Below you'll find band gaps of 11 crystals of two elements, as calculated with HSEsol in VASP. For the structures themselves, a prior relaxation with r2SCAN+rVV10 was used. Mean atomic masses are taken from the formulas rather than calculated.

```
crystal            band gap (eV)  mean atomic mass (u)
PtTe2 (CdI2 type)           0.00                   150
PbSe (rock salt)            0.67                   143
Te2C (Cmce)                 0.84                    89
Te2C (Pbcn)                 1.25                    89
SnS (P4/nmm)                0.56                    75
MgGe2 (rutile)              0.00                    57
GeC (P6_3/mmc)              0.99                    42
CrCl3 (R-3)                 3.78                    40
SiC (P6_3/mmc)              1.64                    20
MgC2 (rutile)               3.61                    16
BN (P6_3/mmc)               5.39                    12
```

By and large, the band gap is smaller for crystals whose mean atomic mass is higher. Against the tendency, PbSe and MgGe2 stand the other way round in band gap: PbSe has the higher mean atomic mass (143 u vs. 57 u), but a band gap of 0.67 eV, which is larger than 0.00 eV.